Calculations with PBE, run in Quantum ESPRESSO, gave the band gap and mean nearest-neighbour distance of 11 crystals of space group P6_422, which are listed in the table. Band gaps calculated with PBE are usually smaller than measured ones.

```
crystal  band gap (eV)  mean nearest-neighbour distance (Å)
HgTe               0.0                                2.916
NbCu2              0.0                                2.594
ZnS                1.4                                2.392
MgTe               1.6                                2.843
WSn2               0.0                                2.924
WSi2               0.0                                2.579
VSi2               0.0                                2.490
CO2                6.2                                1.395
CdTe               0.0                                2.899
SiO2               5.6                                1.623
WPb2               0.0                                2.994
```

WPb2 gave the largest mean nearest-neighbour distance of all the crystals listed (2.994 Å), and CO2 gave the smallest mean nearest-neighbour distance (1.395 Å). Crystals with a larger band gap mostly had a smaller mean nearest-neighbour distance. Comparing MgTe with VSi2 went against the tendency: the band gap of MgTe was larger (1.6 eV against 0.0 eV), yet its mean nearest-neighbour distance was larger (2.843 Å against 2.490 Å).